Calculations with PBEsol in VASP give the maximum gap near the Fermi level, substitution energy and distance to the site's neighbours for the 10 phosphorus-doped crystals that contain carbon in the table below.

| crystal | crystal structure | defect | max. gap near the Fermi level (eV) | substitution energy (eV) | mean distance to neighbours (Å) |
|---|---|---|---|---|---|
| Si5SnC6 | Pm | P-doped, cell of 24 atoms | 0.69 | 1.58 | 1.85 |
| TiSi4C5 | R3m | P-doped, cell of 40 atoms | 1.42 | 0.86 | 1.84 |
| C | diamond | P-doped, cell of 32 atoms | 3.54 | 5.97 | 1.72 |
| SiSn3C4 | P-43m | P-doped, cell of 32 atoms | 1.17 | 0.50 | 2.41 |
| NaCNO | R3m | P-doped, cell of 32 atoms | 3.26 | 2.28 | 1.59 |
| TiSiC2 | R3m | P-doped, cell of 28 atoms | 0.96 | 0.68 | 2.29 |
| SiC | P6_3mc | P-doped, +1% biaxial strain in the (0001) plane, cell of 32 atoms | 1.86 | 1.94 | 1.84 |
| CaC2 | C2/c | P-doped, cell of 24 atoms | 1.21 | 0.68 | 1.62 |
| SiCO4 | I4_1md | P-doped, cell of 24 atoms | 1.52 | 6.59 | 1.61 |
| Si5PbC6 | Cm | P-doped, cell of 24 atoms | 0.44 | 1.85 | 1.88 |

Crystals with a larger maximum gap near the Fermi level mostly have a smaller distance to the site's neighbours. P-doped SiC and P-doped CaC2 go against this. Although P-doped SiC has the larger maximum gap near the Fermi level of the two (1.86 eV and 1.21 eV), its distance to the site's neighbours of 1.84 Å is larger than the 1.62 Å of P-doped CaC2. Splitting the table in two, we find a mean distance to the site's neighbours of 1.96 Å for the 7 crystals that contain silicon and of 1.64 Å for the rest. Of all the crystals in the table, P-doped SiSn3C4 has the largest distance to the site's neighbours, 2.41 Å, and P-doped NaCNO the smallest, 1.59 Å.

Each defect is neutral, and its energy assumes that atoms are exchanged with the pure elements.